The table below lists the mean nearest-neighbour distance, bulk modulus and shear modulus of 11 crystals of space group P4/mmm that contain oxygen, all calculated with PBEsol in VASP 6.6.1.

```
crystal    mean nearest-neighbour distance (Å)  bulk modulus (GPa)  shear modulus (GPa)
Sr2HfTaO6                                2.188              187.09                   89
Ba2TiTaO6                                2.168              181.74                  110
ZnCdO2                                   2.259              160.73                   54
Sr2InSbO6                                2.150              142.83                   65
WS2O                                     2.113              136.75                   62
Ba2SnPbO6                                2.256              126.43                   80
Sr2LiAuO4                                2.165               97.09                   51
BaCdO2                                   2.559               93.09                   40
Y2Sc2O                                   2.493               74.61                   47
Sr2TeO                                   3.047               45.19                   30
KNa2AuO                                  2.547               28.57                   17
```

Where the mean nearest-neighbour distance is larger, the shear modulus is mostly lower. Sr2HfTaO6 and WS2O run against this tendency: the mean nearest-neighbour distance of Sr2HfTaO6 is larger (2.188 Å against 2.113 Å), yet its shear modulus is higher (89 GPa against 62 GPa).

Of all the entries, Sr2TeO reaches the largest mean nearest-neighbour distance and WS2O the smallest mean nearest-neighbour distance, at 3.047 Å and 2.113 Å respectively. Close in mean nearest-neighbour distance (2.188 Å and 2.165 Å), the crystals Sr2HfTaO6 and Sr2LiAuO4 are far apart in shear modulus, at 89 GPa and 51 GPa.